Mean nearest-neighbour distance and formation energy of crystals that contain boron

Using GPAW 26.7.0 with LDA, we computed the mean nearest-neighbour distance and formation energy of 15 crystals that contain boron. The table gives the values.

| crystal | mean nearest-neighbour distance (Å) | formation energy (eV/atom) |
|---|---|---|
| GaBSbAs (P3m1) | 2.2355 | 0.24 |
| Cd3BN3 (P4/mmm) | 1.8685 | 0.05 |
| BS (wurtzite) | 1.8835 | 0.29 |
| BN (NiAs type) | 1.7353 | 0.17 |
| GaBSb2 (P-4m2) | 2.3778 | 0.26 |
| AlIn2B3As6 (Cm) | 2.1763 | 0.08 |
| Re2B (I4/mcm) | 2.3046 | -0.20 |
| BN (rock salt) | 1.7286 | 0.14 |
| InBSbN (R3m) | 1.8689 | -0.01 |
| Ta3B2 (P4/mbm) | 2.2103 | -0.71 |
| B4P3N (Imm2) | 1.6282 | -0.18 |
| Ni4B3 (C2/c) | 1.9535 | -0.34 |
| Co4B3 (C2/c) | 1.9309 | -0.37 |
| MgB2 (P6/mmm) | 1.9880 | -0.15 |
| In3BN4 (P-43m) | 1.8107 | -0.23 |

The largest mean nearest-neighbour distance in the table was found for GaBSb2, at 2.3778 Å. The smallest mean nearest-neighbour distance was that of B4P3N, at 1.6282 Å. Sorting the crystals by formation energy did not bring the mean nearest-neighbour distance into any clear order.